The following table holds effective electron mass, band gap, density and mean nearest-neighbour distance of 9 crystals that contain lead, as computed with PBE in GPAW.

```json
[
  {"crystal": "ScTaPb2O6 (Fm-3m)", "electron mass (mₑ)": 0.28, "band gap (eV)": 2.6, "density (g/cm³)": 8.89, "mean nearest-neighbour distance (Å)": 2.19},
  {"crystal": "CaZrTiPbO6 (F-43m)", "electron mass (mₑ)": 0.68, "band gap (eV)": 2.5, "density (g/cm³)": 6.08, "mean nearest-neighbour distance (Å)": 2.15},
  {"crystal": "Li8PbO6 (R-3)", "electron mass (mₑ)": 0.64, "band gap (eV)": 2.4, "density (g/cm³)": 4.10, "mean nearest-neighbour distance (Å)": 1.97},
  {"crystal": "LaAlPbO4 (I4mm)", "electron mass (mₑ)": 0.56, "band gap (eV)": 2.4, "density (g/cm³)": 7.80, "mean nearest-neighbour distance (Å)": 2.12},
  {"crystal": "MgMoPb2O6 (Fm-3m)", "electron mass (mₑ)": 0.91, "band gap (eV)": 1.7, "density (g/cm³)": 8.11, "mean nearest-neighbour distance (Å)": 2.13},
  {"crystal": "K2SnPbCl6 (P4/mmm)", "electron mass (mₑ)": 0.24, "band gap (eV)": 1.3, "density (g/cm³)": 2.87, "mean nearest-neighbour distance (Å)": 3.02},
  {"crystal": "Pb6Se5S (Cm)", "electron mass (mₑ)": 0.24, "band gap (eV)": 1.2, "density (g/cm³)": 6.42, "mean nearest-neighbour distance (Å)": 2.98},
  {"crystal": "ZnPbS2 (R3m)", "electron mass (mₑ)": 0.53, "band gap (eV)": 0.9, "density (g/cm³)": 5.18, "mean nearest-neighbour distance (Å)": 2.49},
  {"crystal": "PdPbF4 (I4/mcm)", "electron mass (mₑ)": 1.16, "band gap (eV)": 0.9, "density (g/cm³)": 6.60, "mean nearest-neighbour distance (Å)": 2.11}
]
```

The table shows the mean nearest-neighbour distance mostly running against the effective electron mass: larger effective electron mass, smaller mean nearest-neighbour distance. Not every pair follows the pattern. For CaZrTiPbO6 and LaAlPbO4, the effective electron masses are 0.68 mₑ and 0.56 mₑ, so CaZrTiPbO6 has the larger effective electron mass, yet the mean nearest-neighbour distances are 2.15 Å and 2.12 Å, and the mean nearest-neighbour distance of CaZrTiPbO6 is the larger one. The comparison of MgMoPb2O6 with Li8PbO6 yields a further exception. Here MgMoPb2O6 shows the larger effective electron mass, 0.91 mₑ against 0.64 mₑ for Li8PbO6, and still its mean nearest-neighbour distance is larger, namely 2.13 Å rather than 1.97 Å.